# Electron affinity, ionisation energy and band gap across films with (100) faces

For 9 films with (100) faces, electron affinity, ionisation energy and band gap were calculated with PBEsol in SIESTA and are tabulated below. Structures were relaxed beforehand with r2SCAN.

```
crystal         crystal structure   film  electron affinity (eV)  ionisation energy (eV)  band gap (eV)
GeO2(100)                  rutile  6.6 Å                    6.01                     8.3           2.32
Sc2GeTe4(100)               I-4m2  5.8 Å                    4.17                     4.9           0.75
Li2GePbS4(100)              I-42m  9.7 Å                    4.15                     6.0           1.87
CdBiS2Br(100)                C2/m  6.6 Å                    4.09                     4.9           0.81
Al2Ga3Sb5(100)               Imm2  8.7 Å                    3.84                     4.6           0.75
Ca3H2I4(100)               I4/mmm  4.5 Å                    3.47                     6.0           2.51
Sc3Al2N5(100)                C2/m  8.8 Å                    2.87                     3.8           0.90
La2BiN(100)                P4/nmm  4.8 Å                    2.10                     2.9           0.78
CaSO4(100)                   Cmcm  3.5 Å                    1.49                     6.9           5.43
```

Averaged over the 3 crystals that contain sulfur, the band gap is 2.70 eV. The remaining crystals average 1.33 eV. Band gap and ionisation energy tend to increase together across the table. One departure: Sc3Al2N5(100) exceeds Sc2GeTe4(100) in band gap (0.90 eV against 0.75 eV), while its ionisation energy of 3.8 eV is lower than the 4.9 eV of Sc2GeTe4(100).